### Values of maximum gap near the Fermi level and defect formation energy obtained for oxygen vacancies in crystals that contain oxygen

Calculations with r2SCAN in GPAW gave the maximum gap near the Fermi level and defect formation energy of 14 oxygen vacancies in crystals that contain oxygen, which are collected in the table below.

| crystal | crystal structure | defect | max. gap near the Fermi level (eV) | defect formation energy (eV) |
|---|---|---|---|---|
| B2O3 | P3_121 | O vacancy (site 2 of 2), cell of 44 atoms | 5.885 | 1.79 |
| Al5HO8 | P6_3mc | O vacancy (site 4 of 4), cell of 27 atoms | 4.444 | 7.26 |
| GeO2 | P4_12_12 | O vacancy, cell of 23 atoms | 4.314 | 0.65 |
| Si2GeSnO8 | C2 | O vacancy (site 3 of 4), cell of 23 atoms | 4.081 | 4.12 |
| KCaCO3F | P-6m2 | O vacancy, cell of 27 atoms | 3.769 | 4.78 |
| LaTaO4 | P2_1/c | O vacancy (site 1 of 4), cell of 23 atoms | 3.184 | 6.46 |
| Y2TaNbO8 | C2 | O vacancy (site 4 of 4), cell of 23 atoms | 2.858 | 6.68 |
| Mg5ZnO6 | C2/m | O vacancy (next to 4 Mg and 2 Zn), cell of 23 atoms | 2.732 | 6.08 |
| SiGeO4 | Cmmm | O vacancy (next to 2 Ge and 1 Si), cell of 23 atoms | 2.649 | 5.06 |
| MgZn4O5 | Cm | O vacancy (site 3 of 5), cell of 29 atoms | 2.492 | 4.11 |
| GeSnO4 | P2/c | O vacancy (next to 2 Ge and 1 Sn), cell of 23 atoms | 1.957 | 4.30 |
| TeO2 | P4_12_12 | O vacancy, cell of 23 atoms | 1.875 | 1.11 |
| Cd2WMoO8 | P2 | O vacancy (site 1 of 4), cell of 23 atoms | 1.659 | 4.22 |
| SrSiO3 | cubic perovskite | O vacancy, cell of 39 atoms | 1.624 | 6.23 |

No crystal in the table exceeded the O vacancy in B2O3 in maximum gap near the Fermi level (5.885 eV), and none fell below the O vacancy in SrSiO3 (1.624 eV). The values did not reveal any clear connection between the maximum gap near the Fermi level and the defect formation energy. Only neutral defects were considered, and the reference for exchanged atoms was the pure elements.